Each row of the table is one of 10 point defects in crystals that contain chlorine, and the columns give its maximum atomic spin moment and gap between filled and empty levels. The numbers were calculated in CP2K with PBE. The structures used here are not relaxed with the same method. They were relaxed earlier with PBEsol.

| crystal | crystal structure | defect | max. spin moment of an atom (μB) | gap between filled and empty levels (eV) |
|---|---|---|---|---|
| Li6MgCl8 | Fm-3m | Cl vacancy (6-fold site), cell of 29 atoms | 0.226 | 0.36 |
| Pb2BrClF2 | P4mm | F vacancy, cell of 23 atoms | 0.287 | 0.15 |
| InCl | Cmcm | H interstitial, cell of 25 atoms | 0.205 | 0.00 |
| RbNiCl3 | P6_3/mmc | Rb vacancy, cell of 29 atoms | 1.302 | 0.00 |
| CsNiCl3 | P6_3/mmc | 12.5% Cu | 1.464 | 0.68 |
| Na3Li3I2Cl4 | P2/m | Cl vacancy (site 1 of 2), cell of 23 atoms | 0.313 | 0.00 |
| LiCl | Immm | Cd-doped, +1.5% biaxial strain in the (110) plane, cell of 54 atoms | 0.788 | 0.29 |
| Cs2BrCl | P4/mmm | Cl vacancy, +1.2% biaxial strain in the (001) plane, cell of 31 atoms | 0.137 | 0.19 |
| Cs2LiInCl6 | Fm-3m | 16.7% O | 0.832 | 0.00 |
| AlGaCl6 | – | Pb-doped, sheet, cell of 32 atoms | 0.206 | 0.21 |

We see no clear connection between the gap between filled and empty levels and the maximum atomic spin moment of these crystals.